# Point defects in crystals that contain zinc: maximum gap near the Fermi level and change in volume per atom

Each row of the table is one of 10 point defects in crystals that contain zinc, and the columns give its maximum gap near the Fermi level and change in volume per atom. The numbers were calculated in SIESTA with PW91.

```
crystal     crystal structure                                           defect  max. gap near the Fermi level (eV)  change in volume (%)
ZnPbO2                 P4/nmm    25% Al, +2% biaxial strain in the (001) plane                                 0.5                   0.5
Zn2HgS3                P6_3mc                       In-doped, cell of 36 atoms                                 0.5                   0.9
Li2ZnCdP2                 R3m                                         14.3% Bi                                 1.0                   2.5
Zn2SeS                 Pmn2_1                                         12.5% As                                 1.3                   1.0
CdZnS2                   P3m1                       Al-doped, cell of 36 atoms                                 1.4                   1.4
MgZn2Cd3S6               P3m1                       Li-doped, cell of 36 atoms                                 1.6                  −1.5
Zn8SeS7                    Pm                                         6.25% Al                                 1.7                   1.6
Zn2SiO4                 I-42d                       In-doped, cell of 28 atoms                                 2.1                   5.3
ZnS                      Imm2  25% P, +0.75% biaxial strain in the (110) plane                                 2.2                   0.4
RbZnF3       cubic perovskite                       Al-doped, cell of 40 atoms                                 3.8                   1.6
```

The change in volume per atom and the maximum gap near the Fermi level do not follow each other in any clear way here. If you separate the 6 crystals that contain sulfur from the others, their mean change in volume per atom is 0.6 %, against 2.5 % for the remainder.